# Calculated formation energy, shear modulus, mean nearest-neighbour distance and elastic constant C44 for crystals that contain indium

This table lists formation energy, shear modulus, mean nearest-neighbour distance and elastic constant C44 for 6 crystals that contain indium, all calculated with PET-OMAD-S in UPET 0.3.1.

| crystal | structure | formation energy (eV/atom) | shear modulus (GPa) | mean nearest-neighbour distance (Å) | C44 (GPa) |
|---|---|---|---|---|---|
| In2PN | P-4m2 | 0.026 | 39.2 | 2.29 | 41 |
| AlIn5Sb4As2 | P3m1 | -0.104 | 20.9 | 2.69 | 19 |
| In4SbAs2P | R3m | -0.142 | 23.5 | 2.63 | 21 |
| InAu | NiAs type | -0.219 | 16.1 | 2.79 | 31 |
| InAlN2 | I-42d | -0.731 | 73.8 | 1.97 | 108 |
| ScInN2 | I4_1/amd | -0.913 | 108.7 | 2.23 | 131 |

The range of elastic constant C44 runs from 19 GPa for AlIn5Sb4As2 up to 131 GPa for ScInN2. In most cases, a crystal with a higher shear modulus also has a higher elastic constant C44.

One exception is AlIn5Sb4As2 against InAu: AlIn5Sb4As2 has the higher shear modulus (20.9 GPa versus 16.1 GPa), but its elastic constant C44 is lower, 19 GPa versus 31 GPa. Of the crystals listed, 3 contain nitrogen. Their elastic constant C44 averages 93 GPa, against 24 GPa for the remaining ones.